A table of lithium-doped crystals with substitution energy and change in volume per atom

So we have 10 lithium-doped crystals. For each, the table shows the substitution energy and change in volume per atom, calculated with r2SCAN. The code was the unnamed code.

```
crystal,crystal structure,defect,substitution energy (eV),change in volume (%)
B,R-3m,"Li-doped, cell of 48 atoms",4.02,0.470
LaAu,Cmcm,"Li-doped, −0.5% biaxial strain in the (001) plane, cell of 24 atoms",2.02,0.535
TiN,rock salt,"Li-doped, cell of 32 atoms",1.38,-0.744
Mg2AsI,P3m1,"Li-doped, −0.75% biaxial strain in the (0001) plane, cell of 36 atoms",1.13,0.040
In2Au,antifluorite,"Li-doped, cell of 24 atoms",0.68,-0.332
Zn3Ga2Se6,R3,"Li-doped, cell of 33 atoms",0.25,0.134
Mg2Zn2SiGeS8,C2/m,"Li-doped, cell of 28 atoms",0.15,-0.349
Pb5Te3Se2,R-3m,"Li-doped, cell of 30 atoms",-0.25,-2.067
Zn3N2,Ia-3,"Li-doped, cell of 40 atoms",-0.40,-0.715
Na2O,antifluorite,"Li-doped, cell of 48 atoms",-0.43,-1.179
```

Now compare the change in volume per atom with the substitution energy. A larger change in volume per atom mostly comes with a higher substitution energy. The trend isn't perfect. Compare Li-doped Zn3Ga2Se6 with Li-doped TiN. Change in volume per atom: 0.134 % and -0.744 %. Substitution energy: 0.25 eV and 1.38 eV. So Li-doped Zn3Ga2Se6 has the larger change in volume per atom, but its substitution energy is lower. Which crystal has the largest change in volume per atom? That's Li-doped LaAu, at 0.535 %. The smallest belongs to Li-doped Pb5Te3Se2, at -2.067 %.